**Calculated elastic constant C11, maximum zone-centre phonon frequency without LO shift and elastic constant C12 for crystals that contain tantalum**

For 14 crystals that contain tantalum, the elastic constant C11, maximum zone-centre phonon frequency without LO shift and elastic constant C12 were calculated with MACE-MPA-0 in MACE, and the results are collected below.

| crystal | structure | C11 (GPa) | max. phonon at Γ, no LO shift (cm⁻¹) | C12 (GPa) |
|---|---|---|---|---|
| TaWMoN3 | R3 | 655 | 578.93 | 333 |
| ZrTaNb2N4 | P3m1 | 573 | 622.64 | 201 |
| Ta3Ru3SiGe2 | P-6 | 320 | 379.71 | 197 |
| Ta3NbC4 | Pm-3m | 733 | 540.09 | 195 |
| ZrTaNbO6 | P3m1 | 372 | 530.35 | 195 |
| TiTa2Ru3 | P-3m1 | 273 | 209.76 | 194 |
| TaB2 | P6_3/mmc | 607 | 804.95 | 149 |
| TaAlMoC | P-6m2 | 342 | 477.61 | 137 |
| ZrTa2SiC2 | P-3m1 | 339 | 497.59 | 133 |
| TiTaNb2 | P4mm | 173 | 201.81 | 113 |
| TiTaAl3Co3 | R-3m | 253 | 395.37 | 92 |
| K2TaVO6 | P4/mmm | 362 | 752.84 | 80 |
| Ta5NbFe2S12 | P321 | 216 | 378.82 | 70 |
| TiTaSi2 | R-3m | 219 | 358.07 | 49 |

The highest maximum zone-centre phonon frequency without LO shift belongs to TaB2 (804.95 cm⁻¹) and the lowest to TiTaNb2 (201.81 cm⁻¹). On the whole, the maximum zone-centre phonon frequency without LO shift is higher where the elastic constant C11 is higher, although the rule is not strict.

Ta3NbC4 and K2TaVO6 provide a counterexample. The elastic constant C11 of Ta3NbC4 is higher (733 GPa against 362 GPa), but the maximum zone-centre phonon frequency without LO shift of Ta3NbC4 is lower (540.09 cm⁻¹ against 752.84 cm⁻¹). TiTa2Ru3 and Ta5NbFe2S12 likewise break the trend: TiTa2Ru3 has the higher elastic constant C11 (273 GPa against 216 GPa), yet its maximum zone-centre phonon frequency without LO shift of 209.76 cm⁻¹ is lower than the 378.82 cm⁻¹ found for Ta5NbFe2S12.